The following table contains the change in volume per atom, distance to the site's neighbours and substitution energy of 10 mercury-doped crystals that contain oxygen. None of the values are measured. They were obtained from calculations with PET-OMat-S+D3(BJ) in UPET 0.3.1.

| crystal | crystal structure | defect | change in volume (%) | mean distance to neighbours (Å) | substitution energy (eV) |
|---|---|---|---|---|---|
| LaAuO2 | P6_3/mmc | Hg-doped, cell of 32 atoms | −0.551 | 2.4730 | 8.9 |
| Na3AgO | Pm-3m | Hg-doped, cell of 35 atoms | 0.654 | 3.3187 | −0.6 |
| InAgO2 | R-3m | Hg-doped, cell of 28 atoms | 1.367 | 2.3514 | 4.1 |
| NaLaO2 | R-3m | Hg-doped, cell of 28 atoms | 2.007 | 2.7746 | 3.0 |
| ZnO | zinc blende | Hg-doped, cell of 32 atoms | 2.454 | 2.2546 | 2.7 |
| GaInO3 | Cm | Hg-doped, cell of 30 atoms | 2.782 | 2.2269 | 4.9 |
| Al3GaO6 | R3 | Hg-doped, cell of 40 atoms | 3.200 | 2.3177 | 6.2 |
| LiTaO3 | R3c | Hg-doped, cell of 40 atoms | 3.503 | 2.4452 | 5.2 |
| LaGaO3 | R-3c | Hg-doped, cell of 30 atoms | 5.249 | 2.2421 | 6.2 |
| SrLaAlO4 | I4mm | Hg-doped, cell of 35 atoms | 5.585 | 2.2325 | 9.9 |

Crystals with a larger change in volume per atom tend to have a smaller distance to the site's neighbours, although the relation is not strict. Not every pair follows this rule. With 3.503 % against 2.454 %, Hg-doped LiTaO3 has a larger change in volume per atom than Hg-doped ZnO, but its distance to the site's neighbours is larger: 2.4452 Å compared with 2.2546 Å. The change in volume per atom ranges from −0.551 % for Hg-doped LaAuO2 to 5.585 % for Hg-doped SrLaAlO4.